Computed Fermi velocity, density of states near the Fermi level and mean nearest-neighbour distance across crystals of two elements

This table collects calculated Fermi velocity, density of states near the Fermi level and mean nearest-neighbour distance for 14 crystals of two elements, obtained with PBEsol in VASP.

\begin{tabular}{lrrrr}
\hline
crystal & structure & mean Fermi velocity (×10⁵ m/s) & DOS within 0.2 eV of the Fermi level (states/eV per atom) & mean nearest-neighbour distance (Å) \\
\hline
PbBi & WC type & 11.51 & 0.548 & 3.417 \\
InAu2 & I4/mmm & 11.05 & 0.325 & 2.820 \\
HfC2 & P6/mmm & 8.97 & 0.270 & 2.031 \\
GaP & NiAs type & 7.58 & 0.363 & 2.554 \\
NbRh & P4/mmm & 6.16 & 0.809 & 2.768 \\
AgW2 & Fmmm & 5.17 & 0.700 & 2.698 \\
MgN2 & I4/mmm & 4.29 & 0.507 & 1.550 \\
AuCl & rock salt & 3.85 & 0.333 & 2.719 \\
AuBr & Cmcm & 3.69 & 0.207 & 2.790 \\
NiRh2 & I4/mmm & 3.46 & 1.728 & 2.557 \\
TiPd & P2\_1/m & 2.98 & 1.065 & 2.672 \\
VAu3 & Cu3Au type & 2.88 & 0.899 & 2.862 \\
Ni3Au & Fm-3m & 2.25 & 1.367 & 2.508 \\
NiPd & P-3m1 & 2.06 & 1.962 & 2.499 \\
\hline
\end{tabular}

Of all entries, NiPd has the highest density of states near the Fermi level, 1.962 states/eV per atom, and AuBr the lowest, 0.207 states/eV per atom. Where the Fermi velocity is higher, the density of states near the Fermi level is usually lower. Compare PbBi and AuBr: the Fermi velocity is 11.51 ×10⁵ m/s for PbBi and 3.69 ×10⁵ m/s for AuBr, yet the density of states near the Fermi level of PbBi, 0.548 states/eV per atom, is higher than that of AuBr, 0.207 states/eV per atom. A mean density of states near the Fermi level of 1.686 states/eV per atom holds for the 3 crystals that contain nickel, and a mean of 0.548 states/eV per atom for all others.